Data for crystals of space group F-43m that contain oxygen: band gap, lattice parameter a and density

The table below lists the band gap, lattice parameter a and density of 10 crystals of space group F-43m that contain oxygen, as I calculated them with PBE in CP2K 2026.2. No calculation was needed for the mean atomic mass, since the formula fixes it.

| crystal | band gap (eV) | a (Å) | mean atomic mass (u) | density (g/cm³) |
|---|---|---|---|---|
| KLaTiNbO6 | 0.0 | 7.9884 | 41 | 5.4 |
| CaZrRuPbO6 | 0.0 | 8.1040 | 54 | 6.7 |
| CsSrNbWO6 | 0.0 | 8.1615 | 59 | 7.2 |
| BaSrZrNbO6 | 0.0 | 8.3310 | 51 | 5.8 |
| SrNbTlWO6 | 0.0 | 8.0915 | 66 | 8.3 |
| BaHfMoO6 | 1.3 | 8.0715 | 56 | 6.4 |
| BaTaSbO6 | 1.9 | 8.0388 | 60 | 6.9 |
| SrHfTiSnO6 | 2.3 | 8.0765 | 53 | 6.7 |
| ZnSO4 | 4.0 | 7.8941 | 27 | 2.2 |
| RbClO4 | 5.0 | 7.8480 | 31 | 2.5 |

- A mean band gap of 0.0 eV is found for the 4 crystals that contain niobium, against 2.4 eV for the remaining ones.
- Where the band gap is larger, the lattice parameter a tends to be smaller.
- One deviation concerns SrHfTiSnO6 and KLaTiNbO6: with 2.3 eV against 0.0 eV, SrHfTiSnO6 has the larger band gap, yet its lattice parameter a, 8.0765 Å, is larger than the 7.9884 Å of KLaTiNbO6.